### Calculated lattice parameters c for crystals of space group I-42d that contain arsenic

We consider 6 crystals of space group I-42d that contain arsenic. Their lattice parameters c were calculated with ABINIT at the PBEsol level and are listed below. The mean atomic mass is included for reference. It is derived from the formula, not from the calculations.

| crystal | c (Å) | mean atomic mass (u) |
|---|---|---|
| ZnSnAs2 | 11.74 | 83.5 |
| GaAlAs2 | 11.34 | 61.6 |
| BeSnAs2 | 11.26 | 69.4 |
| ZnGeAs2 | 11.19 | 72.0 |
| Ga2AsP | 11.09 | 61.3 |
| ZnSiAs2 | 10.91 | 60.8 |

As the lattice parameter c increases, the mean atomic mass mostly increases too. Compare GaAlAs2 with ZnGeAs2. The lattice parameter c is larger for GaAlAs2 (11.34 Å, against 11.19 Å), while the mean atomic mass of GaAlAs2 is lower (61.6 u, against 72.0 u). ZnSnAs2 shows the largest lattice parameter c in the table (11.74 Å), while the smallest belongs to ZnSiAs2 (10.91 Å).